## Crystals of two elements and their calculated formation energy, volume per atom, density of states near the Fermi level and density

Listed below are 13 crystals of two elements together with their formation energy, volume per atom, density of states near the Fermi level and density. These quantities were computed at the r2SCAN+D3(BJ)-ATM level, and the unnamed code was used for all calculations.

```
crystal	formation energy (eV/atom)	volume per atom (Å³)	DOS within 0.2 eV of the Fermi level (states/eV per atom)	density (g/cm³)
BeAu (P2_13)	-0.13	12.8	0.25	13.41
GaS (NiAs type)	-0.45	17.8	0.27	4.75
TiTe (WC type)	-0.75	20.9	0.29	6.97
HfN (rock salt)	-1.93	11.5	0.30	13.87
TaC (rock salt)	-0.75	11.0	0.30	14.50
TiAl2 (Cmmm)	-0.48	15.5	0.39	3.63
V5S4 (I4/m)	-1.13	13.8	0.59	5.11
ThAs (CsCl type)	-1.28	24.0	0.77	10.61
Th2Al (I4/mcm)	-0.26	27.8	0.86	9.76
ThSb (CsCl type)	-0.94	28.5	0.91	10.31
Sc2N (I4_1/amd)	-1.46	15.8	0.93	3.64
Th2Tl (I4/mcm)	-0.17	30.8	0.97	11.99
Th2Ag (I4/mcm)	-0.07	27.7	1.18	11.45
```

Among the crystals considered, Th2Tl has the largest volume per atom, at 30.8 Å³, while the smallest volume per atom, 11.0 Å³, is obtained for TaC. A tendency for the density of states near the Fermi level to be higher in crystals whose volume per atom is larger can be seen in the table.

An exception is found for TiTe and V5S4. The volume per atom of TiTe is larger (20.9 Å³ against 13.8 Å³), yet its density of states near the Fermi level is lower (0.29 states/eV per atom against 0.59 states/eV per atom). A mean volume per atom of 27.8 Å³ is obtained for the 5 crystals that contain thorium, and one of 14.9 Å³ for the remaining crystals.